## On the ionisation energy and electron affinity of sheets that contain titanium

Calculations with PBEsol in VASP gave the ionisation energy and electron affinity of 9 sheets that contain titanium, which are collected in the table below.

\begin{tabular}{lrr}
\hline
crystal & ionisation energy (eV) & electron affinity (eV) \\
\hline
Hf3TiSe7S & 5.4 & 5.290 \\
TiPtSe2S2 & 5.3 & 5.128 \\
ZrTiSn2Se8 & 5.8 & 5.465 \\
Hf3TiSe8 & 5.3 & 5.260 \\
TiCrBr2Cl4 & 5.1 & 5.007 \\
TiPbI3Cl3 & 6.4 & 5.078 \\
ZrHf2TiS8 & 6.2 & 5.573 \\
TiCdBr3Cl3 & 7.2 & 5.585 \\
PbTiO3 & 4.8 & 1.995 \\
\hline
\end{tabular}

The highest ionisation energy in the table was that of TiCdBr3Cl3 (7.2 eV), and the lowest was that of PbTiO3 (4.8 eV). The table showed a tendency for the electron affinity to be larger in crystals where the ionisation energy was higher. This tendency did not hold for TiPbI3Cl3 and Hf3TiSe7S. Although TiPbI3Cl3 had the higher ionisation energy (6.4 eV against 5.4 eV), its electron affinity of 5.078 eV was smaller than the 5.290 eV of Hf3TiSe7S.